**Maximum zone-centre phonon frequency without LO shift and elastic constant C12 for a set of crystals of two elements**

Consider 14 crystals of two elements. For each of them, maximum zone-centre phonon frequency without LO shift and elastic constant C12 were calculated with PET-OMat-S, using UPET 0.3.1, and the results are collected in the table.

\begin{tabular}{lrr}
\hline
crystal & max. phonon at Γ, no LO shift (cm⁻¹) & C12 (GPa) \\
\hline
ZnTe (rock salt) & 42 & 32.7 \\
La3Al (Cu3Au type) & 141 & 28.0 \\
CrP2 (P6/mmm) & 147 & 240.4 \\
ScBi (rock salt) & 176 & 23.2 \\
InPd4 (P-6m2) & 201 & 106.6 \\
Nb5W2 (I4/mmm) & 232 & 165.1 \\
Cu3Ru (R-3m) & 246 & 133.7 \\
Ni2Sn (P6\_3/mmc) & 252 & 166.2 \\
TaW7 (P-4m2) & 255 & 148.2 \\
ZnAl4 (R-3m) & 302 & 56.2 \\
LaO (rock salt) & 310 & 64.0 \\
Si3Sb4 (P-43m) & 348 & 32.1 \\
Co2Mo (P6\_3/mmc) & 391 & 117.6 \\
EuB6 (Pm-3m) & 1245 & 14.6 \\
\hline
\end{tabular}

No clear connection between maximum zone-centre phonon frequency without LO shift and elastic constant C12 can be read from these values. Reading down the column, EuB6 has the highest maximum zone-centre phonon frequency without LO shift, 1245 cm⁻¹, and ZnTe the lowest, 42 cm⁻¹.